For 14 crystals of space group P2_1 we calculated the Debye temperature, Young's modulus and formation energy with PET-MAD-S 1.6, using UPET 0.3.1. The results are collected in the table below. These results do not establish that each crystal can be made. Some of them exist only as calculated structures.

```
crystal     elastic Debye temperature (K)  Young's modulus (GPa)  formation energy (eV/atom)
In4TeS3                            199.47                     43                      -0.613
GePb3C2                            229.33                     86                       1.114
Pt2BiN3                            234.75                     93                       0.645
KAgGeS3                            165.05                     20                      -0.711
Ru2SiGe                            382.35                    180                      -0.448
Pt2PN3                             520.88                    356                       0.126
SiGe5                              351.33                    109                       0.222
PdRuSiGe                           393.95                    196                      -0.454
Ge5Pb                              234.92                     70                       0.252
W2Mo2BP                            455.76                    335                      -0.105
LiAgGeS3                           246.12                     41                      -0.689
Zr2HfTiSi4                         483.11                    222                      -0.894
Pd2Bi2TeSe                         195.35                     73                      -0.382
Pd2Sb2TeSe                         226.06                     79                      -0.393
```

Of the crystals listed, GePb3C2 has the highest formation energy (1.114 eV/atom) and Zr2HfTiSi4 has the lowest formation energy (-0.894 eV/atom). There is no clear connection here between Young's modulus and formation energy.